Here are 10 crystals of three elements with their minimum direct gap and formation energy, all calculated with PBEsol in the unnamed plane-wave code.

```
crystal   structure  minimum direct gap (eV)  formation energy (eV/atom)
YAlO3          Imma                    4.357                       -3.40
Na2TiO3        C2/c                    3.425                       -2.47
Ti2SnO6        C222                    3.579                       -2.44
Si3SnO8       P-4m2                    3.596                       -2.40
Ca2In2O5       Ima2                    1.020                       -2.19
CuBiO2         R-3m                    1.191                       -0.84
Al2In3N5       Imm2                    0.701                       -0.54
Al5InP6        Pmm2                    1.283                       -0.51
ZnHg2Te3         C2                    0.722                       -0.16
GaBAs2          R3m                    0.348                        0.04
```

On the whole, the minimum direct gap falls as the formation energy rises: where the formation energy is higher, the minimum direct gap tends to be smaller. Compare Si3SnO8 with Na2TiO3. The formation energy is -2.40 eV/atom for Si3SnO8 and -2.47 eV/atom for Na2TiO3. The minimum direct gap is 3.596 eV and 3.425 eV. So Si3SnO8 has the higher formation energy and yet the larger minimum direct gap.